**Computed elastic constant C11, lattice parameter c and bulk modulus of selected crystals with the hcp structure**

This table gives elastic constant C11, lattice parameter c and bulk modulus for 8 crystals with the hcp structure. None of these values are measured. They come from MACE-MPA-0 calculations carried out in MACE.

```
crystal  C11 (GPa)  c (Å)  bulk modulus (GPa)
Hf             168  5.058                 119
Cu             200  4.211                 130
Na              13  6.086                   8
Zn             130  4.985                  55
Ni             332  4.060                 204
Sc              72  5.108                  39
Co             331  4.026                 201
Ru             676  4.301                 355
```

Ranking the crystals by bulk modulus gives the same sequence as ranking them by elastic constant C11, with no exceptions. Of all the crystals listed, Ru has the highest elastic constant C11, at 676 GPa. The lowest value belongs to Na, at 13 GPa.